# Crystals of space group P4/mmm that contain oxygen: computed bulk modulus and mean nearest-neighbour distance

Here are 15 crystals of space group P4/mmm that contain oxygen. For each one we give the bulk modulus and mean nearest-neighbour distance, calculated with PBE in VASP 6.6.1.

| crystal | bulk modulus (GPa) | mean nearest-neighbour distance (Å) |
|---|---|---|
| SrCaSn2O6 | 144.89 | 2.21 |
| LaGa2BiO6 | 172.74 | 2.11 |
| TiSnPb2O6 | 158.74 | 2.16 |
| NaLaSn2O6 | 144.84 | 2.20 |
| Ba2ZrNbO6 | 157.88 | 2.25 |
| CaTiTeO2 | 88.48 | 2.34 |
| Ba2NbAlO6 | 150.97 | 2.15 |
| MgCdO2 | 136.53 | 2.29 |
| Ba2CaPbO | 37.87 | 2.85 |
| SrHf2SnO6 | 165.10 | 2.24 |
| SrHfAl2O6 | 193.98 | 1.99 |
| TiPbTeO2 | 87.43 | 2.38 |
| ZrHfGe2O6 | 163.87 | 2.22 |
| RbNaTa2O6 | 188.66 | 2.17 |
| CaTiSO2 | 118.92 | 2.21 |

Of all crystals here, SrHfAl2O6 has the highest bulk modulus: 193.98 GPa. Ba2CaPbO has the lowest bulk modulus: 37.87 GPa. Crystals with a larger mean nearest-neighbour distance tend to have a lower bulk modulus. Take SrHf2SnO6 and NaLaSn2O6. The mean nearest-neighbour distance of SrHf2SnO6 is larger, 2.24 Å against 2.20 Å. But its bulk modulus is higher, 165.10 GPa against 144.84 GPa. The mean bulk modulus is 97.54 GPa for the 4 crystals that contain calcium. It is 156.43 GPa for all the others.